## Crystals that contain gallium: minimum direct gaps

For 10 crystals that contain gallium the minimum direct gaps were computed with r2SCAN, using VASP 6.6.1, and the results are listed below. Before these calculations, the structures had been relaxed with a different method, PBEsol. The mean atomic mass in the table is not a calculated result. It follows directly from the formula.

| crystal | structure | minimum direct gap (eV) | mean atomic mass (u) |
|---|---|---|---|
| GaInP2 | P3m1 | 1.1 | 62 |
| AlGa3As2N2 | P-4m2 | 0.3 | 52 |
| YGa2In3N6 | Amm2 | 0.9 | 55 |
| Ga2HgSe2 | C2/m | 1.6 | 100 |
| Ga3Os | P4_2/mnm | 1.1 | 100 |
| Ga2O3 | Ia-3 | 3.2 | 37 |
| Ti2GaCuO6 | R3 | 1.1 | 32 |
| Sc3Ga2N5 | I4/mmm | 0.6 | 34 |
| GaP | Pa-3 | 0.5 | 50 |
| AlGaInSb3 | Imm2 | 0.6 | 96 |

Ga2O3 has the largest minimum direct gap, at 3.2 eV, while AlGa3As2N2 has the smallest, at 0.3 eV. For these crystals, knowing the mean atomic mass does not help much in guessing the minimum direct gap. Splitting the table helps here: the 3 crystals that contain nitrogen average 0.6 eV in minimum direct gap, the others 1.3 eV.